The table lists 7 sheets that contain sulfur with their density of states near the Fermi level and work function, calculated with optB88-vdW in CP2K. The geometries come from an earlier relaxation with PBE+D3(BJ).

| crystal | form | DOS within 0.2 eV of the Fermi level (states/eV per atom) | work function (eV) |
|---|---|---|---|
| ZrHfTaS6 | 2 layers | 0.32 | 5.513 |
| TaNbPdS6 | 2 layers | 0.16 | 5.728 |
| VWS4 | 3 layers | 0.50 | 6.123 |
| Ta2WS6 | 2 layers | 0.55 | 6.188 |
| Nb2WMoS8 | 2 layers | 0.49 | 6.255 |
| NbMoS4 | 2 layers | 0.50 | 6.279 |
| NbS2 | 2 layers | 0.87 | 6.322 |

The density of states near the Fermi level ranges from 0.16 states/eV per atom for TaNbPdS6 to 0.87 states/eV per atom for NbS2. A higher density of states near the Fermi level tends to go with a larger work function in this table. For VWS4 and Nb2WMoS8, the density of states near the Fermi level is 0.50 states/eV per atom and 0.49 states/eV per atom, and the work function is 6.123 eV and 6.255 eV. Here the crystal with the higher density of states near the Fermi level has the smaller work function, against the tendency. Of the crystals listed, 3 contain tantalum. Their mean density of states near the Fermi level is 0.34 states/eV per atom, compared with 0.59 states/eV per atom for the others.